## Minimum direct gap, electron affinity and ionisation energy of films with (11-20) faces from calculation

We calculated the minimum direct gap, electron affinity and ionisation energy of 7 films with (11-20) faces with WC in GPAW. The results are collected in the table. All calculations start from structures relaxed with r2SCAN.

| crystal | crystal structure | film | minimum direct gap (eV) | electron affinity (eV) | ionisation energy (eV) |
|---|---|---|---|---|---|
| GePb2C(11-20) | R3m | 4.0 Å | 0.5 | 3.877 | 4.3 |
| Ga2PN(11-20) | P3m1 | 3.5 Å | 2.3 | 3.192 | 5.5 |
| Sn3Te2Se(11-20) | P-3m1 | 8.7 Å | 0.7 | 3.804 | 4.5 |
| Ba2TlPCl2(11-20) | P-6m2 | 8.9 Å | 0.5 | 2.397 | 2.9 |
| Cd2PCl(11-20) | R3m | 6.5 Å | 1.4 | 4.009 | 5.4 |
| AlBN2(11-20) | P3m1 | 10.0 Å | 2.8 | 2.339 | 5.1 |
| B3SbAs2(11-20) | P3m1 | 3.5 Å | 1.5 | 3.939 | 5.1 |

Crystals with a higher ionisation energy mostly have a larger minimum direct gap as well. Cd2PCl(11-20) and AlBN2(11-20) run against this tendency. The ionisation energy is 5.4 eV for Cd2PCl(11-20) and 5.1 eV for AlBN2(11-20), but the minimum direct gap of Cd2PCl(11-20), 1.4 eV, is smaller than that of AlBN2(11-20), 2.8 eV.